### Crystals with the rock-salt structure and their calculated density and lattice parameter a

Calculated values of the density and lattice parameter a are reported for 12 crystals with the rock-salt structure. GPAW was used throughout, with PBEsol+D3 as the method. Unlike the other columns, the mean atomic mass is determined by the composition alone and was not calculated.

```
crystal  density (g/cm³)  a (Å)  mean atomic mass (u)
LiH                  0.9  3.915                     4
LiF                  2.8  3.931                    13
LiCl                 2.2  5.008                    21
MgS                  2.7  5.156                    28
TiC                  5.1  4.275                    30
ZrC                  6.9  4.641                    52
ZrS                  6.1  5.132                    62
CsH                  3.8  6.167                    67
AgCl                 6.1  5.394                    72
HfC                 13.1  4.594                    95
HfN                 14.2  4.479                    96
PbTe                 8.6  6.382                   167
```

- A tendency for the density to be higher in crystals whose mean atomic mass is higher can be seen in the table.
- An exception is found for CsH and ZrC. The mean atomic mass of CsH is higher (67 u against 52 u), yet its density is lower (3.8 g/cm³ against 6.9 g/cm³).
- The smaller density of CsH relative to ZrC is caused by the volume per atom alone: 29.32 Å³ for CsH against 12.49 Å³ for ZrC. This more than offsets the heavier atoms of CsH, given that the density is obtained by dividing the mean atomic mass by the volume per atom.
- The mean density amounts to 2.0 g/cm³ for the 3 crystals that contain lithium and to 7.4 g/cm³ for the others.